## Computed band gap and elastic constant C13 for a set of crystals that contain potassium

Using PBEsol as implemented in VASP, we computed the band gap and elastic constant C13 of 9 crystals that contain potassium, and the table shows them side by side.

```
crystal,band gap (eV),C13 (GPa)
K2SrC2O6 (R-3m),3.9,29
KTlI2 (P-3m1),2.8,12
KGaS2 (I-42d),2.6,23
Rb2KAu3Sb2 (R-3m),1.1,14
KHfPBr2 (P-6m2),0.5,17
KZrPBr2 (P-6m2),0.3,16
K3P (P6_3/mmc),0.2,5
KSn2AsBr2 (P-6m2),0.0,24
KTiPBr2 (P-6m2),0.0,18
```

No clear link between band gap and elastic constant C13 emerges from these rows.